**Results for crystals that contain arsenic: band gaps**

For this table we calculated the band gaps of 15 crystals that contain arsenic, using LDA as implemented in GPAW. Structure relaxation was done in an earlier step, using PBEsol. Keep in mind that the mean atomic mass comes from the chemical formula, not from the calculations.

```
crystal    structure  mean atomic mass (u)  band gap (eV)
Al8As5P3          Pm                  42.7          1.196
AlGa3AsP3         Cm                  50.5          1.391
Ga4AsP3         Amm2                  55.8          1.209
GaAl3As4          Cc                  56.3          1.219
GaAl3As4        P3m1                  56.3          0.995
Al5InAs6        P31m                  58.3          1.354
Ga2AsP          Cmm2                  61.3          0.999
Al2SbAs         P3m1                  62.7          0.222
Zn2AsBr           P2                  71.4          0.303
Ga4SbAs3       P-43m                  78.2          0.000
SbAs3             Pm                  86.6          0.000
In4As3P           Pc                  89.4          0.000
In2SbAs           Cm                 106.6          0.000
PdPtSbAs        P3m1                 124.5          0.000
BaHg2As2      I4/mmm                 137.7          0.000
```

The mean band gap is 0.044 eV for the 5 crystals that contain antimony and 0.867 eV for all the others. There is a general trend in the table for the mean atomic mass to be lower where the band gap is larger. One exception is Al5InAs6. Its band gap is larger than that of Al8As5P3 (1.354 eV against 1.196 eV), yet its mean atomic mass is higher (58.3 u against 42.7 u).